Listed below are the maximum atomic spin moment and change in volume per atom of 12 fluorine-doped crystals. All values were calculated with r2SCAN in VASP.

| crystal | crystal structure | defect | max. spin moment of an atom (μB) | change in volume (%) |
|---|---|---|---|---|
| MgSiO3 | R3c | F-doped, cell of 40 atoms | 0.348 | 3.851 |
| TiSi2GeO8 | Immm | F-doped, cell of 36 atoms | 0.316 | 0.775 |
| Rb3NbO8 | I-42m | F-doped, cell of 24 atoms | 0.308 | 4.930 |
| SiO2 | P1 | F-doped, cell of 24 atoms | 0.299 | -0.182 |
| NiMoO4 | P2/c | F-doped, cell of 24 atoms | 1.607 | 1.000 |
| LiCrO2 | R-3m | F-doped, cell of 28 atoms | 3.149 | 1.746 |
| YScO3 | R32 | F-doped, cell of 30 atoms | 0.180 | 1.072 |
| Zr3TiO8 | I-42m | F-doped, cell of 24 atoms | 0.453 | 1.418 |
| LiO | P6_3/mmc | F-doped, cell of 32 atoms | 0.662 | 1.083 |
| NaIO4 | I4_1/a | F-doped, cell of 24 atoms | 0.216 | 1.138 |
| Cs3TaO8 | I-42m | F-doped, cell of 24 atoms | 0.426 | 3.227 |
| Na2MoO4 | spinel | F-doped, cell of 28 atoms | 0.715 | 0.389 |

In this set, the change in volume per atom does not follow the maximum atomic spin moment in any clear way. The change in volume per atom is largest for F-doped Rb3NbO8 (4.930 %) and smallest for F-doped SiO2 (-0.182 %).